### Point defects in crystals that contain aluminium, calculated change in volume per atom and distance to the site's neighbours

The table lists the change in volume per atom and distance to the site's neighbours of 9 point defects in crystals that contain aluminium, calculated with PET-OMat-S in UPET 0.3.1.

```
crystal     crystal structure                                                              defect  change in volume (%)  mean distance to neighbours (Å)
Al4AsP3                 I-42m  C-doped, −0.5% biaxial strain in the (001) plane, cell of 32 atoms                -2.615                            2.024
SrAl4                  I4/mmm                                           Y-doped, cell of 25 atoms                -1.989                            3.457
LaAlO3                   R-3c                                                             7.14% P                -1.066                            1.744
Al3In2As5                Imm2                                          Hg-doped, cell of 30 atoms                -0.030                            2.651
AlGaO3                   C2/m                                                            16.7% Ti                 0.045                            2.017
GaAlN2                   P3m1                                                            8.33% Ti                 0.626                            1.946
AlGa4In3N8                 Pm                                                             12.5% C                 1.463                            2.085
Al4NiPt2Ir               Pmm2                                                            6.25% Cd                 1.796                            2.908
YAlO3                    Pnma                                                             4.17% P                 4.407                            2.231
```

YAlO3 with 4.17% P shows the largest change in volume per atom, 4.407 %, while C-doped Al4AsP3 shows the smallest change in volume per atom, -2.615 %. Sorting by the distance to the site's neighbours does not bring the change in volume per atom into any recognizable order.